Table of calculated band gaps for crystals that contain sulfur

Calculations with HSE06@PBE in GPAW were carried out for 13 crystals that contain sulfur. The table gives the resulting band gaps. The geometries were taken from an earlier relaxation carried out with PBEsol. The column for mean atomic mass is computed from the formula of each crystal and is independent of the method used.

| crystal | mean atomic mass (u) | band gap (eV) |
|---|---|---|
| OsSbS (P2_1/c) | 114.68 | 1.87 |
| CdPbS2 (R-3m) | 95.93 | 1.35 |
| Cd2HgSeS2 (Imm2) | 94.75 | 1.13 |
| Ba2ZrS4 (I4/mmm) | 70.59 | 1.63 |
| CsAg2PS4 (I-42m) | 63.48 | 2.33 |
| SnS2 (Fd-3m) | 60.94 | 1.94 |
| LiZr2BiS6 (Pmm2) | 59.07 | 2.17 |
| NaLaS2 (R-3m) | 56.51 | 3.55 |
| BaMgS2 (R-3m) | 56.44 | 2.84 |
| TaNbAl2S8 (C2) | 48.69 | 2.66 |
| Mg3CdS4 (Amm2) | 39.20 | 3.58 |
| MgZnS2 (R3m) | 38.45 | 3.61 |
| K2S3 (Pnma) | 34.88 | 2.32 |

As a rule, the crystals whose band gap is larger are those whose mean atomic mass is lower. The tendency is not without exceptions. Not every pair follows the trend, however. NaLaS2 has a larger band gap than K2S3, with 3.55 eV compared with 2.32 eV, but its mean atomic mass of 56.51 u is higher than the 34.88 u of K2S3. Among the crystals in the table, 3 contain magnesium. Their mean band gap is 3.34 eV, while that of the rest is 2.09 eV.